Calculations with PBEsol, carried out in the unnamed code, provided the lattice parameter c, mean nearest-neighbour distance and Fermi velocity of the 10 crystals of the CdI2 type given in the table.

<table>
<tr><th>crystal</th><th>c (Å)</th><th>mean nearest-neighbour distance (Å)</th><th>mean Fermi velocity (×10⁵ m/s)</th></tr>
<tr><td>LiIn2</td><td>7.1257</td><td>2.95</td><td>9.7</td></tr>
<tr><td>NbTe2</td><td>6.7072</td><td>2.78</td><td>4.5</td></tr>
<tr><td>LiAg2</td><td>6.8807</td><td>2.76</td><td>11.2</td></tr>
<tr><td>AuPd2</td><td>6.8305</td><td>2.76</td><td>2.8</td></tr>
<tr><td>TiTe2</td><td>6.4458</td><td>2.74</td><td>4.6</td></tr>
<tr><td>W2Mo</td><td>2.7243</td><td>2.72</td><td>7.9</td></tr>
<tr><td>Al2Cu</td><td>6.1720</td><td>2.55</td><td>9.4</td></tr>
<tr><td>Al2Co</td><td>6.0669</td><td>2.43</td><td>4.6</td></tr>
<tr><td>Ge2O</td><td>5.7783</td><td>2.29</td><td>9.7</td></tr>
<tr><td>Ti2O</td><td>4.7230</td><td>2.11</td><td>3.6</td></tr>
</table>

The mean nearest-neighbour distance ranges from 2.11 Å for Ti2O to 2.95 Å for LiIn2. The mean nearest-neighbour distances and lattice parameters c in the table are broadly correlated: crystals with a larger mean nearest-neighbour distance mostly show a larger lattice parameter c. An exception to this trend is W2Mo: its mean nearest-neighbour distance is larger than that of Al2Co (2.72 Å vs 2.43 Å), yet its lattice parameter c is smaller (2.7243 Å vs 6.0669 Å). Comparable values of the mean nearest-neighbour distance are obtained for TiTe2 and W2Mo (2.74 Å and 2.72 Å). Their lattice parameters c, however, are clearly different: 6.4458 Å for TiTe2 and 2.7243 Å for W2Mo.